### Computed gap between filled and empty levels and maximum atomic spin moment of point defects in crystals that contain niobium

For 8 point defects in crystals that contain niobium, the table gives the gap between filled and empty levels and maximum atomic spin moment as calculated with SCAN. The calculations were run in VASP 6.6.1. I should mention that the geometries were relaxed with r2SCAN before these calculations were done.

```
crystal     crystal structure                             defect  gap between filled and empty levels (eV)  max. spin moment of an atom (μB)
Rb3NbO8                 I-42m  Rb interstitial, cell of 25 atoms                                     2.046                             0.513
Ta2NbSbO10                 Cm                              10% N                                     1.261                             0.586
Y2TaNbO8                   C2   H interstitial, cell of 25 atoms                                     0.665                             0.808
Sc2TaNbO8                Immm                            12.5% N                                     0.512                             0.559
Ta3NbN4O4                  Cm                              25% C                                     0.301                             0.330
LiNbO3                    R3c                             25% Te                                     0.000                             0.200
K2TaNbO6                Fm-3m       Ta vacancy, cell of 39 atoms                                     0.000                             0.523
K3TaNb2O9                  Cm                            11.1% N                                     0.000                             0.618
```

I don't see a clear connection between the gap between filled and empty levels and the maximum atomic spin moment in these results.